### A table of crystals of the CsCl type and their lattice parameter a and density

Below you will find 7 crystals of the CsCl type, each with its lattice parameter a and density. These numbers were calculated, not measured: the method is PBE0, and the program is VASP.

```
crystal,a (Å),density (g/cm³)
HfGe,3.348,11.11
AlRu,2.976,8.07
MoSe,3.101,9.74
SnO,3.094,7.56
ZnO,2.650,7.26
BAs,2.873,6.01
MnSi,2.758,6.57
```

- Crystals with a larger lattice parameter a mostly have a higher density as well.
- BAs and ZnO go against this. With 2.873 Å, BAs has the larger lattice parameter a (for ZnO it is 2.650 Å), but the density of BAs, 6.01 g/cm³, is lower than that of ZnO, 7.26 g/cm³.
- The largest lattice parameter a belongs to HfGe (3.348 Å), and the smallest to ZnO (2.650 Å).